Point defects in crystals that contain germanium: maximum gap near the Fermi level and substitution energy

We start from a table of 8 point defects in crystals that contain germanium. The columns give the maximum gap near the Fermi level and substitution energy, which were obtained from PBE calculations run in Quantum ESPRESSO.

| crystal | crystal structure | defect | max. gap near the Fermi level (eV) | substitution energy (eV) |
|---|---|---|---|---|
| Ge3N4 | P31c | C-doped, cell of 28 atoms | 0.774 | 2.21 |
| TiPtGe | half-Heusler | In-doped, cell of 24 atoms | 0.740 | 1.22 |
| SiGe2SnO8 | Cmm2 | Bi-doped, cell of 24 atoms | 0.694 | 3.57 |
| ZrSi2Ge3N8 | Imm2 | Bi-doped, cell of 28 atoms | 0.521 | 4.38 |
| Si5GeN8 | I-4 | Ga-doped, cell of 28 atoms | 3.448 | 3.01 |
| Si3GeO8 | P-4 | Ga-doped, cell of 24 atoms | 4.146 | 5.68 |
| ZrHfGe2O8 | I-4 | Nb-doped, cell of 24 atoms | 3.211 | -1.98 |
| Ge2SiN4 | I-42d | C-doped, cell of 28 atoms | 0.967 | 2.37 |

The maximum gap near the Fermi level and the substitution energy do not seem to follow each other here in any clear way. The mean substitution energy is 3.80 eV for the 5 crystals that contain silicon and 0.48 eV for those that do not. Reading down the substitution energy column, Ga-doped Si3GeO8 has the highest value at 5.68 eV, and Nb-doped ZrHfGe2O8 has the lowest at -1.98 eV. These are neutral defects, and the energies count atoms as exchanged with the pure elements.